Calculated band gap and mean nearest-neighbour distance of crystals of space group Cm

The table below lists the band gap and mean nearest-neighbour distance of 14 crystals of space group Cm, as calculated with HSE06 in the unnamed code.

```
crystal        band gap (eV)  mean nearest-neighbour distance (Å)
Y5ScAs3Te3             0.000                                2.868
TaAg2Pt2               0.000                                2.732
CaInAgSe3              1.291                                2.635
CaMg3Se4               3.484                                2.602
ZrNbV4                 0.000                                2.559
Cu4SiGeTe6             0.000                                2.552
ZnCdSe2                1.824                                2.520
Zn3In3AsP2Te3          1.149                                2.499
ZnGaAgSe3              1.057                                2.451
Cu2GeSe3               0.000                                2.369
ZrSn3O8                3.845                                1.985
Mg2ZrTi3O10            4.729                                1.909
Ca3NbVO8               5.303                                1.881
Sc2GeSnO7              5.421                                1.869
```

The largest mean nearest-neighbour distance in this set belongs to Y5ScAs3Te3 (2.868 Å), and the smallest mean nearest-neighbour distance belongs to Sc2GeSnO7 (1.869 Å). As a broad tendency, the crystals with a larger mean nearest-neighbour distance are the ones with a smaller band gap, though not in every case. The tendency does not hold for CaMg3Se4 and Cu2GeSe3. Here the crystal with the larger mean nearest-neighbour distance is CaMg3Se4 (2.602 Å against 2.369 Å), but the band gap of CaMg3Se4 (3.484 eV) is larger than that of Cu2GeSe3 (0.000 eV). Another case that does not follow the tendency involves CaInAgSe3 and Cu4SiGeTe6. The mean nearest-neighbour distance of CaInAgSe3 is larger (2.635 Å against 2.552 Å), but its band gap of 1.291 eV is larger than that of Cu4SiGeTe6, which is 0.000 eV. The crystals CaInAgSe3 and CaMg3Se4 have nearly the same mean nearest-neighbour distance (2.635 Å and 2.602 Å) but clearly different values of band gap, 1.291 eV and 3.484 eV respectively.